The table below lists the outward shift of the neighbours and maximum shift of a host atom of 12 point defects in crystals that contain antimony, all calculated with MACE-MPA-0+D3(BJ) in MACE 0.3.16.

```json
[
  {"crystal": "Li4VSbO6", "crystal structure": "C2", "defect": "O vacancy (site 2 of 3), cell of 35 atoms", "mean outward shift of neighbours (Å)": 0.099, "max. shift of a host atom (Å)": 0.3},
  {"crystal": "TaSbO5", "crystal structure": "Amm2", "defect": "O vacancy (next to 2 Sb), cell of 27 atoms", "mean outward shift of neighbours (Å)": 0.080, "max. shift of a host atom (Å)": 0.4},
  {"crystal": "Ba2BiSbCl2O4", "crystal structure": "Amm2", "defect": "Cl vacancy (4-fold site), cell of 29 atoms", "mean outward shift of neighbours (Å)": 0.056, "max. shift of a host atom (Å)": 0.1},
  {"crystal": "Sb2TeSe2", "crystal structure": "R3m", "defect": "Sb-on-Se antisite (6-fold site), +3% biaxial strain in the (0001) plane, cell of 35 atoms", "mean outward shift of neighbours (Å)": 0.048, "max. shift of a host atom (Å)": 0.1},
  {"crystal": "Ga2In3Sb2As3", "crystal structure": "R3m", "defect": "In vacancy (next to 1 As and 3 Sb), cell of 29 atoms", "mean outward shift of neighbours (Å)": -0.517, "max. shift of a host atom (Å)": 0.6},
  {"crystal": "In5SbP4", "crystal structure": "I-4", "defect": "In vacancy (next to 4 P), cell of 29 atoms", "mean outward shift of neighbours (Å)": -0.243, "max. shift of a host atom (Å)": 0.2},
  {"crystal": "InBi4SbTe9", "crystal structure": "P1", "defect": "Bi vacancy (site 4 of 4), cell of 29 atoms", "mean outward shift of neighbours (Å)": -0.046, "max. shift of a host atom (Å)": 0.2},
  {"crystal": "Al3In2Sb3As2", "crystal structure": "Cm", "defect": "Al vacancy (site 1 of 3), cell of 29 atoms", "mean outward shift of neighbours (Å)": -0.303, "max. shift of a host atom (Å)": 0.4},
  {"crystal": "Al4SbAs3", "crystal structure": "P3m1", "defect": "As vacancy (site 3 of 3), cell of 31 atoms", "mean outward shift of neighbours (Å)": -0.465, "max. shift of a host atom (Å)": 1.5},
  {"crystal": "Al2GaInSb4", "crystal structure": "Pmm2", "defect": "Sb vacancy (next to 2 Al and 2 In), cell of 31 atoms", "mean outward shift of neighbours (Å)": -0.631, "max. shift of a host atom (Å)": 0.8},
  {"crystal": "Al3Sb2As", "crystal structure": "Imm2", "defect": "Al vacancy (next to 2 As and 2 Sb), cell of 29 atoms", "mean outward shift of neighbours (Å)": -0.247, "max. shift of a host atom (Å)": 0.4},
  {"crystal": "Al2SbP", "crystal structure": "P-4m2", "defect": "Al-on-P antisite, cell of 32 atoms", "mean outward shift of neighbours (Å)": 0.144, "max. shift of a host atom (Å)": 0.2}
]
```

No crystal here exceeds the Al-on-P antisite in Al2SbP in outward shift of the neighbours, which reaches 0.144 Å, and none falls below the Sb vacancy in Al2GaInSb4, at -0.631 Å. On the whole, the outward shift of the neighbours and the maximum shift of a host atom move in opposite directions: where the outward shift of the neighbours is larger, the maximum shift of a host atom is usually smaller. Compare the O vacancy in TaSbO5 and the In vacancy in In5SbP4: the outward shift of the neighbours is larger for the O vacancy in TaSbO5 (0.080 Å, against -0.243 Å), while the maximum shift of a host atom is larger (0.4 Å, against 0.2 Å). Likewise, when the O vacancy in Li4VSbO6 is compared with the Sb-on-Se antisite in Sb2TeSe2, the outward shift of the neighbours is larger for the O vacancy in Li4VSbO6 (0.099 Å, against 0.048 Å for the Sb-on-Se antisite in Sb2TeSe2), but the maximum shift of a host atom of the O vacancy in Li4VSbO6 is larger than that of the Sb-on-Se antisite in Sb2TeSe2, with 0.3 Å against 0.1 Å. If we separate the 3 crystals that contain oxygen from the rest, the mean outward shift of the neighbours comes to 0.078 Å for that group and -0.251 Å for the others.